# Table of maximum gap near the Fermi level and substitution energy for point defects in crystals that contain silicon

Listed below are 10 point defects in crystals that contain silicon. Their maximum gap near the Fermi level and substitution energy were calculated in VASP 6.6.1 with LDA.

```
crystal    crystal structure                      defect  max. gap near the Fermi level (eV)  substitution energy (eV)
Mg2SiGeN4                 Pc   O-doped, cell of 32 atoms                                2.41                      -0.9
HfSiC2                   R3m  As-doped, cell of 28 atoms                                1.23                      -0.5
SiGe                    P3m1  Ga-doped, cell of 36 atoms                                0.33                       0.3
Si4Ge5Sn                 I-4  Al-doped, cell of 30 atoms                                0.39                       0.4
Mg2SiSnN4                I-4  Ge-doped, cell of 32 atoms                                2.19                       2.4
La2Si3O9              P6_3/m  Al-doped, cell of 28 atoms                                4.45                       2.5
Si5GeN8                  I-4  Ga-doped, cell of 28 atoms                                3.35                       2.9
SiO2                P4_12_12   B-doped, cell of 24 atoms                                5.43                       4.0
Na2SiO3               Cmc2_1   N-doped, cell of 36 atoms                                3.22                       5.2
MgSiO3                  C2/m   N-doped, cell of 30 atoms                                3.65                       5.9
```

Of all entries, B-doped SiO2 has the largest maximum gap near the Fermi level and Ga-doped SiGe the smallest maximum gap near the Fermi level, with 5.43 eV and 0.33 eV. Where maximum gap near the Fermi level is larger, substitution energy is mostly higher as well. Against the trend, O-doped Mg2SiGeN4 has a larger maximum gap near the Fermi level than Al-doped Si4Ge5Sn, 2.41 eV against 0.39 eV, while its substitution energy of -0.9 eV is lower than the 0.4 eV of Al-doped Si4Ge5Sn. The energies given are for neutral defects, where atoms are exchanged with the pure elements.